Crystals that contain nitrogen, maximum zone-centre phonon frequency without LO shift and mean nearest-neighbour distance

Below are the maximum zone-centre phonon frequency without LO shift and mean nearest-neighbour distance for 10 crystals that contain nitrogen. I computed every value with PBEsol in VASP.

```
crystal,"max. phonon at Γ, no LO shift (cm⁻¹)",mean nearest-neighbour distance (Å)
Y3CdN (Pm-3m),373.1,2.5812
Zr3NbN4 (Cmmm),541.6,2.2478
LuSc3N4 (P-43m),602.1,2.1157
YScN2 (P2/m),619.3,2.3125
Sc5InN6 (P-6m2),621.3,2.1391
NbVN2 (P-6m2),646.8,2.1096
Hf3TiN4 (P4/mmm),655.3,2.1711
Al3PN2 (P3m1),701.3,1.9897
YAl2GaN4 (Cm),718.9,1.9392
LiCNO (R3m),2288.0,1.4379
```

The mean nearest-neighbour distance of Y3CdN, 2.5812 Å, is the largest mean nearest-neighbour distance here, while that of LiCNO, 1.4379 Å, is the smallest mean nearest-neighbour distance. Where the maximum zone-centre phonon frequency without LO shift is higher, the mean nearest-neighbour distance is usually smaller. The rule is not strict. I note Hf3TiN4 as an exception. Against LuSc3N4, it has the higher maximum zone-centre phonon frequency without LO shift (655.3 cm⁻¹ against 602.1 cm⁻¹), while its mean nearest-neighbour distance is larger (2.1711 Å against 2.1157 Å).